## Crystals of four elements: transverse speed of sound and Poisson's ratio

The data cover 11 crystals of four elements. Their transverse speed of sound and Poisson's ratio were computed in VASP 6.6.1 at the PBE level. The mean atomic mass is not a result of the calculations. It follows from the formula.

| crystal | transverse speed of sound (km/s) | Poisson's ratio | mean atomic mass (u) |
|---|---|---|---|
| AlGeAsSe (P4/mmm) | 3.0 | 0.2203 | 63 |
| AlGaAg2Te4 (I-4) | 1.8 | 0.3227 | 103 |
| Cs2NaGaF6 (Fm-3m) | 1.9 | 0.2961 | 47 |
| Na4VSbAs4 (I222) | 1.7 | 0.3420 | 56 |
| In4Sb2AsP (Pm) | 2.0 | 0.2904 | 101 |
| CdHg3Te2Se2 (Cmm2) | 1.4 | 0.3468 | 141 |
| SiGe2SnO8 (P2) | 4.3 | 0.2788 | 35 |
| BaNb2PbO6 (Fm-3m) | 2.9 | 0.3420 | 63 |
| HfTaNbC3 (I4mm) | 4.2 | 0.2124 | 81 |
| TaMnAlRh (F-43m) | 3.3 | 0.2763 | 91 |
| ZnCdSeS (P3m1) | 2.0 | 0.3304 | 72 |

As a rule, a higher transverse speed of sound comes with a lower Poisson's ratio. The trend is clear but not strict. BaNb2PbO6 and Cs2NaGaF6 go against this tendency. BaNb2PbO6 has the higher transverse speed of sound of the two (2.9 km/s against 1.9 km/s). Yet its Poisson's ratio is higher (0.3420 against 0.2961).

Likewise, SiGe2SnO8 runs against the tendency when compared with AlGeAsSe. Its transverse speed of sound of 4.3 km/s is higher than the 3.0 km/s of AlGeAsSe. Its Poisson's ratio of 0.2788 is higher than the 0.2203 of AlGeAsSe. CdHg3Te2Se2 has the highest Poisson's ratio, with 0.3468. HfTaNbC3 has the lowest, with 0.2124.

Some crystals in this list exist only on paper. The calculations do not show whether they can be made.